This table holds the effective hole mass and mean nearest-neighbour distance of 11 crystals of three elements. All values were computed in the unnamed plane-wave code at the rVV10 level.

```
crystal   structure  hole mass (mₑ)  mean nearest-neighbour distance (Å)
Sn2SeS         Amm2             0.1                               2.6940
Ge4SeS3         R3m             0.4                               2.5755
Pb2SO        Pmc2_1             0.5                               2.5060
Ge4SeS3          Pm             0.6                               2.4987
Ga2SeS4        C2/m             0.7                               2.3287
WMo3S8         Imm2             0.7                               2.4350
ZrPt3S8       P-3m1             0.9                               2.4546
MoTeS            Cm             1.2                               2.5362
SiPS3            Pc             1.3                               2.1175
Pb4SO3           Pm             1.5                               2.3291
H27SeC17        P-1             2.8                               1.1388
```

As a tendency, the crystals with the larger mean nearest-neighbour distances are those with the smaller effective hole masses, with some exceptions. This does not hold for MoTeS against Ga2SeS4. With 2.5362 Å its mean nearest-neighbour distance is larger than the 2.3287 Å of Ga2SeS4, but its effective hole mass is larger: 1.2 mₑ compared with 0.7 mₑ.